Crystals that contain cadmium, calculated band gap and mean nearest-neighbour distance

For 18 crystals that contain cadmium, the band gap and mean nearest-neighbour distance were calculated at the revPBE+D3(BJ) level in CP2K 2026.2. The results are tabulated below.

```
crystal             band gap (eV)  mean nearest-neighbour distance (Å)
Rb2CdSnIBr5 (Pmmm)           0.00                                3.062
MgCdTe2 (I-42d)              1.66                                2.782
CdS (NiAs type)              0.80                                2.714
CdHgTeSe (Pmm2)              0.00                                2.704
CdHgTeSe (P3m1)              0.00                                2.700
MgZnCd2Te4 (I-4)             1.34                                2.698
Cd2TeSe (P-4m2)              0.60                                2.696
Cd2TeSe (R3m)                0.32                                2.685
Cd2PbSe2S (I-4m2)            1.12                                2.659
CdCl2 (R-3m)                 3.49                                2.656
CdSe (wurtzite)              0.75                                2.641
CdSe (zinc blende)           0.70                                2.641
Cd2SeS (P3m1)                0.85                                2.568
CdS (wurtzite)               1.32                                2.530
Ca5CdO6 (P2/m)               3.07                                2.382
Ca10ZnCdO12 (C2/m)           3.24                                2.345
MgCdO2 (P4/mmm)              0.39                                2.276
CdO (wurtzite)               0.00                                2.214
```

The upper end of the mean nearest-neighbour distance range was 3.062 Å, for Rb2CdSnIBr5. The lower end was 2.214 Å, for CdO. Across these crystals, the mean nearest-neighbour distance gave no useful indication of the band gap. In the series CdO 2.214 Å, CdS (wurtzite) 2.530 Å, CdSe (wurtzite) 2.641 Å, where one element moved down a group, the mean nearest-neighbour distance rose at each step.